The band gap, electron affinity and ionisation energy of films that contain tellurium

I ran PBE calculations in SIESTA for 12 films that contain tellurium, and the table gives the band gap, electron affinity and ionisation energy that came out of them. The crystal structures used here had already been relaxed with PBEsol.

| crystal | crystal structure | film | band gap (eV) | electron affinity (eV) | ionisation energy (eV) |
|---|---|---|---|---|---|
| HfGeTe4(110) | Cmc2_1 | 11.5 Å | 0.557 | 4.1 | 4.66 |
| Ge4Te2SeS(010) | Cm | 4.0 Å | 0.622 | 3.9 | 4.49 |
| MgCd3Te2S2(11-20) | R3m | 8.7 Å | 1.762 | 3.8 | 5.57 |
| MgHgTeSe(11-20) | R3m | 6.7 Å | 1.671 | 3.7 | 5.36 |
| CdHg2Te3(11-20) | P3m1 | 6.9 Å | 1.298 | 3.7 | 4.98 |
| Cd5Te4Se(010) | R3m | 9.1 Å | 1.630 | 3.6 | 5.25 |
| Zn2TeS(11-20) | R3m | 6.1 Å | 1.918 | 3.6 | 5.48 |
| Zn5TeSe3S(010) | Imm2 | 6.0 Å | 1.779 | 3.3 | 5.11 |
| Zn5Te2S3(100) | C2 | 4.5 Å | 2.510 | 3.2 | 5.72 |
| MgZnHgTe3(11-20) | P3m1 | 4.5 Å | 2.412 | 3.0 | 5.40 |
| SrTe(110) | rock salt | 9.4 Å | 2.060 | 1.8 | 3.91 |
| BaTe(110) | rock salt | 4.9 Å | 2.982 | 1.1 | 4.11 |

The electron affinity ranges from 1.1 eV for BaTe(110) to 4.1 eV for HfGeTe4(110). As a tendency, the band gap falls as the electron affinity rises in this table. The tendency does not hold for MgCd3Te2S2(11-20) and Cd5Te4Se(010). The electron affinity of MgCd3Te2S2(11-20) is 3.8 eV and that of Cd5Te4Se(010) is 3.6 eV, but the band gap of MgCd3Te2S2(11-20), 1.762 eV, is larger than the 1.630 eV of Cd5Te4Se(010). The same kind of exception occurs with Zn5Te2S3(100) and SrTe(110). Although Zn5Te2S3(100) has a larger electron affinity (3.2 eV, versus 1.8 eV for SrTe(110)), its band gap is larger, namely 2.510 eV versus 2.060 eV.